Outward shift of the neighbours, maximum shift of a host atom and maximum gap near the Fermi level across point defects in crystals that contain silicon

Using tblite with GFN1-xTB, we calculated the outward shift of the neighbours, maximum shift of a host atom and maximum gap near the Fermi level of 8 point defects in crystals that contain silicon. The table summarises these values.

```
crystal  crystal structure                                                                                            defect  mean outward shift of neighbours (Å)  max. shift of a host atom (Å)  max. gap near the Fermi level (eV)
TiSi4C5                R3m                                                         C vacancy (site 5 of 5), cell of 39 atoms                                  −0.1                           0.15                                 0.7
SiGe3                   Cm                                                 Si-on-Ge antisite (site 8 of 9), cell of 36 atoms                                   0.0                           0.03                                 0.3
SiGe5                   Cm      Si-on-Ge antisite (site 3 of 5), +1.5% biaxial strain in the (11-20) plane, cell of 24 atoms                                   0.0                           0.03                                 0.2
SiC                 P6_3mc              Si vacancy (site 2 of 2), −1.5% biaxial strain in the (0001) plane, cell of 31 atoms                                   0.2                           0.27                                 1.6
SiC3                 P-4m2  Si-on-C antisite (next to 2 C and 2 Si), +1% biaxial strain in the (001) plane, cell of 32 atoms                                   0.2                           0.26                                 1.2
Si5PbC6               P3m1                                                 Pb-on-Si antisite (site 5 of 5), cell of 36 atoms                                   0.3                           0.34                                 1.7
Si4SnC5               P3m1                                                  Sn-on-C antisite (site 5 of 5), cell of 30 atoms                                   0.5                           0.48                                 0.8
SiGe                 P-6m2                                              Si vacancy (next to 1 Ge and 3 Si), cell of 31 atoms                                   0.5                           0.77                                 0.3
```

Crystals with a larger maximum shift of a host atom mostly have a larger outward shift of the neighbours as well, although this is a tendency rather than a strict rule. An exception appears with the C vacancy in TiSi4C5 and the Si-on-Ge antisite in SiGe3. The outward shift of the neighbours of the C vacancy in TiSi4C5 is smaller (−0.1 Å, against 0.0 Å for the Si-on-Ge antisite in SiGe3), even though the C vacancy in TiSi4C5 has the larger maximum shift of a host atom (0.15 Å, against 0.03 Å).